Calculations with MACE-MPA-0 in MACE gave the minimum optical phonon frequency, elastic constant C33 and Debye temperature of 14 crystals that contain vanadium, which are listed here. The mean atomic mass is derived from the formula of each crystal and is not a calculated quantity.

```json
[
  {"crystal": "ScVMnCo", "structure": "P4mm", "mean atomic mass (u)": 52.4, "min. optical phonon at Γ (cm⁻¹)": 94.29, "C33 (GPa)": 177, "elastic Debye temperature (K)": 390.3},
  {"crystal": "V2Ni6Si3Ge", "structure": "P3m1", "mean atomic mass (u)": 50.9, "min. optical phonon at Γ (cm⁻¹)": 60.14, "C33 (GPa)": 208, "elastic Debye temperature (K)": 327.5},
  {"crystal": "V3Co2NiSi3", "structure": "P3m1", "mean atomic mass (u)": 46.0, "min. optical phonon at Γ (cm⁻¹)": 84.93, "C33 (GPa)": 224, "elastic Debye temperature (K)": 427.3},
  {"crystal": "Hf2VRh", "structure": "P4/mmm", "mean atomic mass (u)": 127.7, "min. optical phonon at Γ (cm⁻¹)": 75.71, "C33 (GPa)": 258, "elastic Debye temperature (K)": 292.7},
  {"crystal": "HfVO4", "structure": "R-3m", "mean atomic mass (u)": 48.9, "min. optical phonon at Γ (cm⁻¹)": 94.82, "C33 (GPa)": 330, "elastic Debye temperature (K)": 515.6},
  {"crystal": "VO2", "structure": "rutile", "mean atomic mass (u)": 27.6, "min. optical phonon at Γ (cm⁻¹)": 89.44, "C33 (GPa)": 345, "elastic Debye temperature (K)": 670.5},
  {"crystal": "KVO2", "structure": "P4/mmm", "mean atomic mass (u)": 30.5, "min. optical phonon at Γ (cm⁻¹)": -455.37, "C33 (GPa)": 352, "elastic Debye temperature (K)": 599.8},
  {"crystal": "Nb2VCN2", "structure": "I4mm", "mean atomic mass (u)": 46.1, "min. optical phonon at Γ (cm⁻¹)": 77.02, "C33 (GPa)": 367, "elastic Debye temperature (K)": 590.0},
  {"crystal": "Hf3V2N5", "structure": "R-3m", "mean atomic mass (u)": 70.7, "min. optical phonon at Γ (cm⁻¹)": 66.14, "C33 (GPa)": 384, "elastic Debye temperature (K)": 486.8},
  {"crystal": "TiVC", "structure": "P4/nmm", "mean atomic mass (u)": 36.9, "min. optical phonon at Γ (cm⁻¹)": 190.97, "C33 (GPa)": 386, "elastic Debye temperature (K)": 750.6},
  {"crystal": "Zr2VN3", "structure": "I4/mmm", "mean atomic mass (u)": 45.9, "min. optical phonon at Γ (cm⁻¹)": 112.89, "C33 (GPa)": 399, "elastic Debye temperature (K)": 599.6},
  {"crystal": "TaNbVC3", "structure": "P3m1", "mean atomic mass (u)": 60.1, "min. optical phonon at Γ (cm⁻¹)": 111.81, "C33 (GPa)": 502, "elastic Debye temperature (K)": 674.7},
  {"crystal": "Ta2Nb2VC5", "structure": "R3m", "mean atomic mass (u)": 65.9, "min. optical phonon at Γ (cm⁻¹)": 83.25, "C33 (GPa)": 527, "elastic Debye temperature (K)": 655.5},
  {"crystal": "VWN2", "structure": "P-6m2", "mean atomic mass (u)": 65.7, "min. optical phonon at Γ (cm⁻¹)": 147.97, "C33 (GPa)": 587, "elastic Debye temperature (K)": 574.0}
]
```

Of the crystals listed, TiVC has the highest Debye temperature (750.6 K) and Hf2VRh the lowest Debye temperature (292.7 K). Where the Debye temperature is higher, the elastic constant C33 is usually higher as well. The tendency does not hold for VO2 and VWN2. Although VO2 has the higher Debye temperature, 670.5 K compared with 574.0 K, its elastic constant C33 of 345 GPa is lower than the 587 GPa of VWN2. Negative entries in the phonon frequency table denote imaginary frequencies. Where they occur, the structure is not stable in the given form.